### Table of surface energy and density of states near the Fermi level for films with (001) faces

The table below lists the surface energy and density of states near the Fermi level of 12 films with (001) faces, as calculated with r2SCAN in VASP.

| crystal | crystal structure | film | surface energy (J/m²) | DOS within 0.2 eV of the Fermi level (states/eV per atom) |
|---|---|---|---|---|
| YSb(001) | rock salt | 9.2 Å | 0.6 | 0.088 |
| Hf2TiC3(001) | I4/mmm | 13.5 Å | 1.7 | 0.129 |
| Cu(001) | fcc | 14.3 Å | 1.7 | 0.301 |
| HfTa2C3(001) | I4/mmm | 20.2 Å | 1.7 | 0.307 |
| YS(001) | rock salt | 8.2 Å | 0.7 | 0.319 |
| YGe3(001) | Cmcm | 3.9 Å | 0.9 | 0.368 |
| ThGe2(001) | Cmcm | 7.9 Å | 1.0 | 0.400 |
| Pd4Se(001) | P-42_1c | 8.5 Å | 1.3 | 0.694 |
| IrW(001) | Pmma | 19.2 Å | 2.6 | 0.703 |
| BaCuO2(001) | Cmcm | 6.0 Å | 0.9 | 0.897 |
| AlPd8(001) | I4/mmm | 7.7 Å | 1.7 | 1.122 |
| Sr(001) | bcc | 7.0 Å | 0.4 | 1.584 |

No clear connection between the density of states near the Fermi level and the surface energy can be seen among these crystals.